Computed values of formation energy, density and mean nearest-neighbour distance: crystals that contain arsenic

Listed below are 16 crystals that contain arsenic with their formation energy, density and mean nearest-neighbour distance, as obtained from MS1 calculations in VASP.

| crystal | structure | formation energy (eV/atom) | density (g/cm³) | mean nearest-neighbour distance (Å) |
|---|---|---|---|---|
| ZrAs | P6_3/mmc | -1.2242 | 6.8 | 2.70 |
| ZrAs | R3m | -1.1928 | 6.8 | 2.70 |
| ZrAs | NiAs type | -1.1557 | 6.6 | 2.75 |
| Al6SbAs3P2 | P3m1 | -0.5554 | 3.4 | 2.45 |
| Ti2V2Si4As3P | I4mm | -0.4871 | 5.3 | 2.53 |
| Nb2V2Si4As3P | I4mm | -0.4726 | 6.1 | 2.54 |
| Ta2V2Si4As3P | I4mm | -0.4185 | 7.8 | 2.54 |
| MgGeAs2 | I-42d | -0.3271 | 4.1 | 2.49 |
| Be2SiSnAs4 | I-4 | -0.2461 | 4.7 | 2.32 |
| In6SbAs3P2 | P3m1 | -0.1945 | 5.3 | 2.63 |
| CdSiAs2 | I-42d | -0.1226 | 5.0 | 2.44 |
| Be2SiSnSb2As2 | P1 | -0.0811 | 5.0 | 2.37 |
| SiPbAs2 | I-42d | 0.0804 | 6.3 | 2.52 |
| GePbAs2 | I-42d | 0.1203 | 6.8 | 2.57 |
| SiSnAs2 | I-42d | 0.1506 | 5.1 | 2.50 |
| GeSnAs2 | I-42d | 0.1726 | 5.7 | 2.56 |

Where the density is higher, the mean nearest-neighbour distance is mostly larger as well. Against the trend, Ta2V2Si4As3P, although its density (7.8 g/cm³) is higher than that of ZrAs (NiAs type) (6.6 g/cm³), has a mean nearest-neighbour distance of 2.54 Å, which is smaller than the 2.75 Å of ZrAs (NiAs type). Density: 6.3 g/cm³ (SiPbAs2) against 5.3 g/cm³ (In6SbAs3P2). Mean nearest-neighbour distance: 2.52 Å (SiPbAs2) against 2.63 Å (In6SbAs3P2). Here too the density of SiPbAs2 is higher and its mean nearest-neighbour distance is smaller, contrary to the tendency.